# Crystals that contain bismuth: bulk modulus, elastic constant C13 and elastic constant C33

The data set contains 10 crystals that contain bismuth. For each, the bulk modulus, elastic constant C13 and elastic constant C33 were calculated with SevenNet-0+D3(BJ), using SevenNet.

\begin{tabular}{lrrrr}
\hline
crystal & structure & bulk modulus (GPa) & C13 (GPa) & C33 (GPa) \\
\hline
Cs4TaBiF12 & P-3m1 & 13.4 & 9 & 16.66 \\
In4BiSb3 & P-4m2 & 40.7 & 35 & 52.42 \\
In2BiAs & P-4m2 & 41.7 & 37 & 55.84 \\
BiSbTe2S & R3m & 46.9 & 39 & 60.11 \\
Al4BiSb3 & P-4m2 & 52.8 & 45 & 70.28 \\
Al2BiAs & P-4m2 & 58.5 & 50 & 71.44 \\
LiBiO3 & R-3c & 102.2 & 70 & 130.62 \\
GaTlBi2O6 & P-6m2 & 130.4 & 115 & 166.79 \\
LiSn2BiO6 & P4/mmm & 159.0 & 99 & 317.24 \\
NaZr2BiO6 & P4/mmm & 164.4 & 109 & 320.65 \\
\hline
\end{tabular}

Without exception, ranking the crystals by the elastic constant C33 reproduces their ranking by the bulk modulus. NaZr2BiO6 shows the highest bulk modulus in the set, 164.4 GPa, while Cs4TaBiF12 shows the lowest, 13.4 GPa.